Values of band gaps for crystals of space group I-4m2

Calculations with AM05, performed in Quantum ESPRESSO, provide the band gaps of the 14 crystals of space group I-4m2 shown below. The calculations start from structures previously relaxed with PBE. Values of the mean atomic mass come from the chemical formula alone and are not outputs of the calculations.

| crystal | band gap (eV) | mean atomic mass (u) |
|---|---|---|
| NiPtSi | 0.000 | 94.0 |
| CoPtB2 | 0.000 | 68.9 |
| ZrNbSi2O8 | 0.000 | 30.7 |
| AlGa4Sb5 | 0.000 | 91.5 |
| FeCoB2 | 0.000 | 34.1 |
| Si4Ge5Sn | 0.239 | 59.4 |
| Y2ScInN4 | 0.774 | 49.2 |
| Zn5Te3Se2 | 0.855 | 86.8 |
| Zn4CdSe5 | 0.856 | 76.9 |
| Zn4CdTe5 | 0.897 | 101.2 |
| Y2GaInN4 | 1.338 | 52.3 |
| Zn4CdS5 | 1.601 | 53.4 |
| Hf2SiSnO8 | 3.321 | 52.6 |
| ZrHfSi2O8 | 4.639 | 37.8 |

No clear relation between the band gap and the mean atomic mass is apparent in this table. Taken as a group, the 3 crystals that contain oxygen average 2.653 eV in band gap. The others average 0.596 eV. For the series Zn4CdS5 1.601 eV, Zn4CdSe5 0.856 eV, Zn4CdTe5 0.897 eV, whose members differ only in one element taken from successive periods of the same group, the band gap changes irregularly from step to step.

Measured band gaps are usually larger than those obtained with AM05.